For 6 point defects in crystals that contain lead we calculated the change in volume per atom, maximum gap near the Fermi level and maximum atomic spin moment with PBEsol, using Quantum ESPRESSO 7.5. The results are collected in the table below.

| crystal | crystal structure | defect | change in volume (%) | max. gap near the Fermi level (eV) | max. spin moment of an atom (μB) |
|---|---|---|---|---|---|
| ZrTi2Pb3O9 | Pmm2 | Cu-doped, cell of 30 atoms | -0.567 | 0.69 | 0.56 |
| NbCoPb | Imm2 | 25% Fe, +3% biaxial strain in the (110) plane | 0.255 | 0.35 | 1.18 |
| PbClF | P4/nmm | Se-doped, cell of 24 atoms | 0.734 | 2.37 | 0.57 |
| PbTiO3 | P4mm | Rh-doped, cell of 40 atoms | 0.917 | 1.51 | 0.54 |
| ZrTiPb2O6 | Amm2 | 16.7% N | 1.766 | 1.84 | 0.56 |
| PbF2 | fluorite | S-doped, cell of 24 atoms | 3.734 | 3.08 | 0.41 |

The maximum gap near the Fermi level and the change in volume per atom broadly increase together across the table. The comparison of Cu-doped ZrTi2Pb3O9 with NbCoPb with 25% Fe runs counter to this trend. Although Cu-doped ZrTi2Pb3O9 has the larger maximum gap near the Fermi level of the two (0.69 eV against 0.35 eV), its change in volume per atom is smaller (-0.567 % against 0.255 %).